For 10 crystals of space group P3m1 that contain phosphorus, we calculated the density and lattice parameter a with MS2 as implemented in GPAW. Unlike the other columns, the mean atomic mass was not calculated but taken from the formula.

| crystal | density (g/cm³) | mean atomic mass (u) | a (Å) |
|---|---|---|---|
| AlSiP | 2.33 | 28.68 | 3.86 |
| AlB2AsP2 | 3.40 | 30.91 | 3.46 |
| Al2GaP2N | 3.25 | 33.27 | 3.63 |
| GaBP2 | 3.71 | 35.62 | 3.51 |
| GaAlP2 | 3.19 | 39.66 | 3.87 |
| AlGa2AsP2 | 3.93 | 50.55 | 3.92 |
| GaInP2 | 4.43 | 61.62 | 4.01 |
| AlInAsP | 4.27 | 61.92 | 4.06 |
| AlGaSbP | 4.19 | 62.36 | 4.11 |
| LaAlAsP | 3.99 | 67.95 | 4.16 |

Crystals with a larger lattice parameter a tend to have a higher mean atomic mass as well. A departure from this pattern appears for AlSiP and GaBP2. The lattice parameter a is larger for AlSiP (3.86 Å) than for GaBP2 (3.51 Å), yet the mean atomic mass is lower for AlSiP (28.68 u) than for GaBP2 (35.62 u). Across the table, the lattice parameter a spans from 3.46 Å for AlB2AsP2 up to 4.16 Å for LaAlAsP. Whether all of these crystals can be made is not settled by such calculations. Some of them exist only on paper.